The table gives degree of spin polarisation near the Fermi level and formation energy of 11 crystals that contain manganese. These are calculated values, obtained with PBE in VASP.

```
crystal	structure	degree of spin polarisation (%)	formation energy (eV/atom)
Mn3FeNi4	Cmmm	59.8	-0.015
CaMnS3	I4/m	54.7	-1.031
MnCo4Ni3	P-4m2	47.9	0.003
Mn3ZnC	Pm-3m	45.2	-0.073
Mn2Fe2Ni5Pt	P4mm	43.6	-0.029
Na2Mn2BiAs	P4mm	23.0	-0.124
NbMnN	I4_1md	22.2	-0.443
MnCdPI	P3m1	21.4	-0.071
Sc3MnBC3	Cm	17.2	-0.467
MnAlSn	P4/nmm	13.1	-0.081
MnAlRu6	P4/mmm	6.0	0.003
```

Mn3FeNi4 has the highest degree of spin polarisation near the Fermi level in the table, at 59.8 %. MnAlRu6 has the lowest, at 6.0 %. In this table the formation energy and the degree of spin polarisation near the Fermi level show no clear relation.